Calculated band gap on the k-point mesh, volume per atom and formation energy for crystals that contain titanium

Below are calculated values of the band gap on the k-point mesh, volume per atom and formation energy for 17 crystals that contain titanium. The method throughout was PBE+U, run in VASP. Gaps under 0.1 eV are given as zero.

```
crystal	gap on the k-point mesh (eV)	volume per atom (Å³)	formation energy (eV/atom)
EuTi4Fe8 (I4/mmm)	0.0	14.09	-0.095
TiNi2O5 (C2/c)	0.0	10.33	-1.812
TiFeRuO5 (P-1)	0.0	11.36	-2.080
NaTiNiO4 (Imma)	0.3	11.75	-2.234
TiMn4SnO8 (I-4m2)	0.8	12.43	-2.338
TiMn2O5 (Cmcm)	0.0	11.89	-2.519
Ti2Mn2FeO8 (Cmce)	0.0	11.96	-2.578
KTiMnO4 (Pmc2_1)	1.3	12.66	-2.622
NaTi2FeO6 (P4mm)	1.8	13.30	-2.684
TiCrO3F2 (Cmcm)	0.0	13.94	-2.777
Ti2VCoO6 (R3)	1.0	10.76	-2.815
Ti2V4O9 (P-3c1)	1.0	10.85	-2.842
Cs2Ti4Cr2O13 (C2/m)	1.0	13.57	-2.850
NaTiNiF6 (P321)	0.3	12.28	-3.035
Ba2TiCrO6 (P3m1)	0.0	13.32	-3.054
EuTiB2O6 (R-3)	0.7	11.62	-3.212
Ti2MnAgF11 (C2/m)	1.6	14.17	-3.238
```

As far as this table goes, knowing the volume per atom of a crystal tells one little about its formation energy. Averaged over the 3 crystals that contain chromium, the volume per atom is 13.61 Å³. For the remainder the average is 12.10 Å³.